Computed ionisation energy, minimum direct gap, electron affinity and surface energy for a set of films with (001) faces

For each of 11 films with (001) faces, we calculated the ionisation energy, minimum direct gap, electron affinity and surface energy with PBEsol, using VASP 6.6.1, and the results are collected in the table below.

| crystal | crystal structure | film | ionisation energy (eV) | minimum direct gap (eV) | electron affinity (eV) | surface energy (J/m²) |
|---|---|---|---|---|---|---|
| RbReO4(001) | I4_1/a | 13.0 Å | 7.53 | 4.2 | 3.300 | 0.136 |
| PbS(001) | rock salt | 18.0 Å | 4.40 | 0.9 | 3.533 | 0.252 |
| BaZrS3(001) | Pnma | 10.4 Å | 5.81 | 0.9 | 4.874 | 0.610 |
| LaTaO4(001) | P2_1/c | 3.8 Å | 5.95 | 4.2 | 1.717 | 0.787 |
| AgP2(001) | P2_1/c | 14.2 Å | 5.22 | 0.3 | 4.989 | 1.098 |
| ZrTiO4(001) | C2/m | 21.7 Å | 6.28 | 2.8 | 3.667 | 1.298 |
| GeSnO4(001) | P2_1/c | 9.8 Å | 7.56 | 0.9 | 6.712 | 1.456 |
| GeO2(001) | P4_12_12 | 10.8 Å | 8.07 | 2.1 | 5.943 | 1.549 |
| ScAlN2(001) | I4_1/amd | 8.4 Å | 3.84 | 1.2 | 2.615 | 1.552 |
| MgZn2O3(001) | Immm | 18.0 Å | 5.79 | 0.9 | 4.842 | 1.728 |
| HfO2(001) | P4_2/mnm | 8.0 Å | 5.23 | 3.3 | 1.989 | 2.186 |

At one end of the range is GeSnO4(001), whose electron affinity is largest in the table at 6.712 eV, and at the other end is LaTaO4(001), whose electron affinity is smallest, at 1.717 eV. As a rule, though not without exceptions, the crystals whose electron affinity is larger have a smaller minimum direct gap. Look at GeO2(001) and PbS(001) to see that the rule is not strict: GeO2(001) has a larger electron affinity (5.943 eV against 3.533 eV), but a larger minimum direct gap (2.1 eV against 0.9 eV).